## Calculated values of outward shift of the neighbours, defect formation energy and maximum shift of a host atom for aluminium vacancies in crystals that contain phosphorus

For 7 aluminium vacancies in crystals that contain phosphorus, we calculated the outward shift of the neighbours, defect formation energy and maximum shift of a host atom with r2SCAN, using the unnamed code. The results are given below.

```
crystal	crystal structure	defect	mean outward shift of neighbours (Å)	defect formation energy (eV)	max. shift of a host atom (Å)
Al2AsP	P3m1	Al vacancy (site 5 of 6), cell of 47 atoms	0.09	5.085	0.28
Al3AsP2	P3m1	Al vacancy (next to 4 P), cell of 23 atoms	0.07	5.220	0.08
Al2GaIn2P5	R3m	Al vacancy (site 2 of 2), cell of 29 atoms	0.06	5.331	0.09
GaAlP2	I-42d	Al vacancy, cell of 31 atoms	0.02	5.302	0.07
Al6GaP7	Cm	Al vacancy (site 5 of 6), cell of 41 atoms	0.01	5.431	0.03
Al4Ga3AsP6	R3m	Al vacancy (site 4 of 4), cell of 41 atoms	0.00	5.405	0.04
Al2In5P5N2	Imm2	Al vacancy (next to 4 P), cell of 27 atoms	-0.43	4.856	1.62
```

Where the defect formation energy is higher, the maximum shift of a host atom is usually smaller. The trend does not hold for the Al vacancy in Al2GaIn2P5 and the Al vacancy in Al3AsP2. Although the defect formation energy of the Al vacancy in Al2GaIn2P5 is higher (5.331 eV compared with 5.220 eV), its maximum shift of a host atom is larger, at 0.09 Å against 0.08 Å. For the 4 crystals that contain gallium, the mean defect formation energy is 5.367 eV. The remaining crystals average 5.054 eV. The defect formation energy spans from 4.856 eV for the Al vacancy in Al2In5P5N2 to 5.431 eV for the Al vacancy in Al6GaP7.